# Crystals that contain sulfur: calculated minimum direct gap and effective hole mass

The minimum direct gap and effective hole mass of 6 crystals that contain sulfur were obtained from rSCAN calculations performed with GPAW and are collected in the table. The crystal structures had been relaxed beforehand with PBE. The mean atomic mass is not a result of the calculations but follows directly from the chemical formula.

| crystal | structure | mean atomic mass (u) | minimum direct gap (eV) | hole mass (mₑ) |
|---|---|---|---|---|
| Tl3SbS3 | R3m | 118.7 | 1.8 | 0.51 |
| AuBS2 | I-42d | 68.0 | 1.9 | 0.68 |
| AgBS2 | I-42d | 45.7 | 2.6 | 0.80 |
| CaSiGe2S5 | Cm | 41.5 | 1.4 | 0.45 |
| AlCuS2 | I-42d | 38.7 | 2.1 | 0.86 |
| Li3PSe2S2 | Fmm2 | 34.2 | 2.1 | 1.48 |

Where the effective hole mass is larger, the minimum direct gap is mostly larger too. A departure from this tendency is seen for Li3PSe2S2 and AgBS2. Although the effective hole mass of Li3PSe2S2 (1.48 mₑ) is larger than that of AgBS2 (0.80 mₑ), its minimum direct gap is smaller, at 2.1 eV against 2.6 eV. The extremes of the effective hole mass are given by Li3PSe2S2 with 1.48 mₑ at the upper end and by CaSiGe2S5 with 0.45 mₑ at the lower end.